**Properties of point defects in crystals that contain tin: density of states near the Fermi level, distance to the site's neighbours and change in volume per atom**

Calculated values of density of states near the Fermi level, distance to the site's neighbours and change in volume per atom are given below for 15 point defects in crystals that contain tin. All calculations were performed with r2SCAN in VASP 6.6.1.

\begin{tabular}{lrrrrr}
\hline
crystal & crystal structure & defect & DOS within 0.4 eV of the Fermi level (states/eV per atom) & mean distance to neighbours (Å) & change in volume (\%) \\
\hline
Nb3Sn & Pm-3n & Al-doped, cell of 32 atoms & 1.111 & 2.885 & -0.81 \\
Ba5Ga5Sn & P-6m2 & Hf-doped, cell of 33 atoms & 0.360 & 3.358 & -3.40 \\
Na6ZnSn2 & C2/m & 25\% Sb & 0.199 & 2.623 & -0.77 \\
YAuSn & P6\_3mc & 25\% Cd & 0.301 & 2.989 & 1.28 \\
SnSb2Te2S2 & R-3m & 25\% Ag & 0.310 & 2.803 & -2.22 \\
Pd5SnP & P4/mmm & Sb-doped, cell of 28 atoms & 0.421 & 2.859 & 0.25 \\
SiGe4Sn & P3m1 & Sb-doped, cell of 24 atoms & 0.148 & 2.648 & 0.87 \\
Si4GeSn2C5 & P3m1 & 6.25\% Bi & 0.089 & 2.353 & 3.00 \\
Cu3Sn & Pmmn & 12.5\% Bi & 0.245 & 2.837 & 1.57 \\
CuAuSn2 & P3m1 & 5.56\% In & 0.307 & 2.759 & -0.26 \\
MgSnSb2 & R3m & 14.3\% Cu & 0.229 & 2.530 & -2.32 \\
Mn3Sn & P6\_3/mmc & Ga-doped, cell of 24 atoms & 0.752 & 2.807 & -2.00 \\
Si4GeSn3 & P-43m & 8.33\% Sb & 0.229 & 2.622 & 0.40 \\
PtSn & NiAs type & 6.25\% Ag & 0.365 & 2.809 & 0.62 \\
ZrNi4Sn & F-43m & Sb-doped, cell of 24 atoms & 0.774 & 2.895 & 0.38 \\
\hline
\end{tabular}

Crystals with a larger distance to the site's neighbours mostly have a higher density of states near the Fermi level as well. One exception is given by YAuSn with 25% Cd and Ga-doped Mn3Sn, with values of distance to the site's neighbours of 2.989 Å and 2.807 Å and values of density of states near the Fermi level of 0.301 states/eV per atom and 0.752 states/eV per atom. Here the crystal with the larger distance to the site's neighbours, YAuSn with 25% Cd, has the lower density of states near the Fermi level.